In this example, ABINIT 10.8.3 and AM05 were used to calculate the minimum direct gaps for 14 crystals of three elements, and the results are collected in the table below. These calculations start from structures that had already been relaxed with PBEsol. Keep in mind that the mean atomic mass needs no calculation of this kind, since the formula already fixes it.

| crystal | mean atomic mass (u) | minimum direct gap (eV) |
|---|---|---|
| Si3CO8 (C2/m) | 19 | 3.089 |
| TiSiO4 (F-43m) | 23 | 4.375 |
| TiGeO4 (Cmmm) | 31 | 1.246 |
| Al6AsP5 (P3m1) | 33 | 2.182 |
| Na4SeS (P4/mmm) | 34 | 2.313 |
| ZrTiO4 (I4_1/amd) | 34 | 3.447 |
| SiGe3C4 (P-43m) | 37 | 1.686 |
| Sc2GeS4 (I-4m2) | 42 | 0.905 |
| SrZrO3 (I4/mcm) | 45 | 3.755 |
| AlB2As3 (Imm2) | 46 | 0.683 |
| LuAlO3 (P3m1) | 50 | 2.677 |
| Zr2HfO6 (I4/mmm) | 51 | 3.616 |
| PbClF (P4/nmm) | 87 | 3.441 |
| Ge4SnTe5 (Cm) | 105 | 0.234 |

In this set of crystals, the mean atomic mass does not tell us much about the minimum direct gap. The two show no clear connection. The 4 crystals that contain germanium have a mean minimum direct gap of 1.018 eV. For the others, the mean is 2.958 eV. A quick scan shows that the minimum direct gap ranges from 0.234 eV for Ge4SnTe5 up to 4.375 eV for TiSiO4.